# Computed maximum zone-centre phonon frequency without LO shift, shear modulus and bulk modulus for a set of crystals of space group P2/m

For 10 crystals of space group P2/m, the maximum zone-centre phonon frequency without LO shift, shear modulus and bulk modulus were computed with EAM using LAMMPS, and the results are collected in the following table.

```
crystal	max. phonon at Γ, no LO shift (cm⁻¹)	shear modulus (GPa)	bulk modulus (GPa)
AlCu5	303.4	53	146
Ni3Cu5	275.1	61	152
Fe3CoNi8	311.1	68	159
TiTa7	235.3	64	177
Fe3CoPd8	237.3	59	195
TiTaMo2	275.4	84	196
Ni2PdPt	272.1	57	197
TaMo5	274.4	114	255
Fe3CoPt8	224.8	74	258
TaW3	219.4	130	278
```

Of the crystals listed, Fe3CoNi8 has the highest maximum zone-centre phonon frequency without LO shift, 311.1 cm⁻¹, and TaW3 has the lowest maximum zone-centre phonon frequency without LO shift, 219.4 cm⁻¹. The bulk moduli roughly run against the maximum zone-centre phonon frequencies without LO shift, with the lower bulk moduli found mostly among the crystals of higher maximum zone-centre phonon frequency without LO shift.

This does not hold for TaMo5 compared with TiTa7. With a higher maximum zone-centre phonon frequency without LO shift, 274.4 cm⁻¹ versus 235.3 cm⁻¹, TaMo5 nonetheless has a higher bulk modulus, 255 GPa versus 177 GPa. Averaged over the 3 crystals that contain nickel, the maximum zone-centre phonon frequency without LO shift is 286.1 cm⁻¹. For the remaining crystals the mean is 252.9 cm⁻¹. In Fe3CoNi8 311.1 cm⁻¹, Fe3CoPd8 237.3 cm⁻¹, Fe3CoPt8 224.8 cm⁻¹, where one element is exchanged for successive members of the same group, the maximum zone-centre phonon frequency without LO shift drops from each compound to the next. For TiTaMo2 and TaMo5, the maximum zone-centre phonon frequencies without LO shift agree closely (275.4 cm⁻¹ and 274.4 cm⁻¹), while the bulk modulus is 196 GPa for the first and 255 GPa for the second.